### Worked example: maximum gap near the Fermi level and distance to the site's neighbours of point defects in crystals that contain selenium

Here we look at 16 point defects in crystals that contain selenium. For each one, the maximum gap near the Fermi level and distance to the site's neighbours were calculated with PBE+D3(BJ), using VASP.

```
crystal    crystal structure                                                                defect  max. gap near the Fermi level (eV)  mean distance to neighbours (Å)
Sb2TeSe2                R-3m                                                                25% Mg                                 0.2                             2.86
Mo2TeSe2S               P3m1  Sb-doped, +1.5% biaxial strain in the (0001) plane, cell of 24 atoms                                 0.2                             2.78
In8Se7S                   Pm                                                              6.25% Cd                                 0.2                             2.68
WMoTe2Se2               Imm2                                                               12.5% P                                 0.2                             2.41
Sb2TeSeS                 R3m                                            Si-doped, cell of 35 atoms                                 0.3                             2.20
Hg3AsSe4I             P6_3mc                                            Sb-doped, cell of 36 atoms                                 0.3                             2.75
Se                    P3_121    Cl-doped, +3% biaxial strain in the (0001) plane, cell of 27 atoms                                 0.4                             2.76
MoSeS                     Cm                                             I-doped, cell of 24 atoms                                 0.4                             2.77
WSeS                  P6_3mc                                             P-doped, cell of 24 atoms                                 0.5                             2.41
Ga2InSe3                P3m1                                             S-doped, cell of 36 atoms                                 0.5                             2.39
Mo2Se3S                 P3m1                                                              12.5% Nb                                 0.5                             2.55
WSe2                P6_3/mmc  As-doped, +2.4% biaxial strain in the (0001) plane, cell of 24 atoms                                 0.6                             2.54
GaInTeSe                 R3m                     14.3% I, −1.5% biaxial strain in the (0001) plane                                 0.6                             2.82
SiSe2                 P2_1/c                                                              6.25% Cl                                 0.6                             2.61
Mo2SeS3                 Pmm2                                            Te-doped, cell of 24 atoms                                 0.7                             2.69
Al2SeS                   R3m                                            Ge-doped, cell of 28 atoms                                 1.3                             2.46
```

In this table, the distance to the site's neighbours and the maximum gap near the Fermi level show no clear relation to each other.